For 11 crystals that contain manganese, LDA calculations in CP2K 2026.2 yield the maximum zone-centre phonon frequency without LO shift, minimum optical phonon frequency and density shown in the table.

```json
[
  {"crystal": "MnCo", "structure": "WC type", "max. phonon at Γ, no LO shift (cm⁻¹)": 330.0, "min. optical phonon at Γ (cm⁻¹)": 230.28, "density (g/cm³)": 9.67},
  {"crystal": "MnCo2Ge", "structure": "Heusler", "max. phonon at Γ, no LO shift (cm⁻¹)": 283.0, "min. optical phonon at Γ (cm⁻¹)": 223.83, "density (g/cm³)": 9.32},
  {"crystal": "MnFe", "structure": "WC type", "max. phonon at Γ, no LO shift (cm⁻¹)": 285.9, "min. optical phonon at Γ (cm⁻¹)": 220.34, "density (g/cm³)": 9.38},
  {"crystal": "Mn2P", "structure": "I4/mcm", "max. phonon at Γ, no LO shift (cm⁻¹)": 527.1, "min. optical phonon at Γ (cm⁻¹)": 204.52, "density (g/cm³)": 7.63},
  {"crystal": "MnNiSb", "structure": "half-Heusler", "max. phonon at Γ, no LO shift (cm⁻¹)": 247.5, "min. optical phonon at Γ (cm⁻¹)": 190.60, "density (g/cm³)": 8.13},
  {"crystal": "CaMnZn", "structure": "P4/nmm", "max. phonon at Γ, no LO shift (cm⁻¹)": 221.5, "min. optical phonon at Γ (cm⁻¹)": 107.83, "density (g/cm³)": 4.55},
  {"crystal": "MnFeTe2", "structure": "P-4m2", "max. phonon at Γ, no LO shift (cm⁻¹)": 294.8, "min. optical phonon at Γ (cm⁻¹)": 88.72, "density (g/cm³)": 7.30},
  {"crystal": "MnZnTe2", "structure": "P-3m1", "max. phonon at Γ, no LO shift (cm⁻¹)": 165.6, "min. optical phonon at Γ (cm⁻¹)": 80.65, "density (g/cm³)": 6.92},
  {"crystal": "MnI2", "structure": "CdI2 type", "max. phonon at Γ, no LO shift (cm⁻¹)": 192.6, "min. optical phonon at Γ (cm⁻¹)": 69.79, "density (g/cm³)": 5.50},
  {"crystal": "CaMnPb", "structure": "P4/nmm", "max. phonon at Γ, no LO shift (cm⁻¹)": 198.1, "min. optical phonon at Γ (cm⁻¹)": 53.75, "density (g/cm³)": 7.00},
  {"crystal": "MnPbI4", "structure": "R-3m", "max. phonon at Γ, no LO shift (cm⁻¹)": 179.7, "min. optical phonon at Γ (cm⁻¹)": 17.64, "density (g/cm³)": 6.14}
]
```

In general, where the minimum optical phonon frequency is higher, the density is higher too. Compare CaMnZn and CaMnPb. The minimum optical phonon frequency of CaMnZn is higher, 107.83 cm⁻¹ against 53.75 cm⁻¹, yet its density of 4.55 g/cm³ is lower than the 7.00 g/cm³ of CaMnPb. At 9.67 g/cm³, the density of MnCo is the highest in the set. CaMnZn has the lowest, 4.55 g/cm³.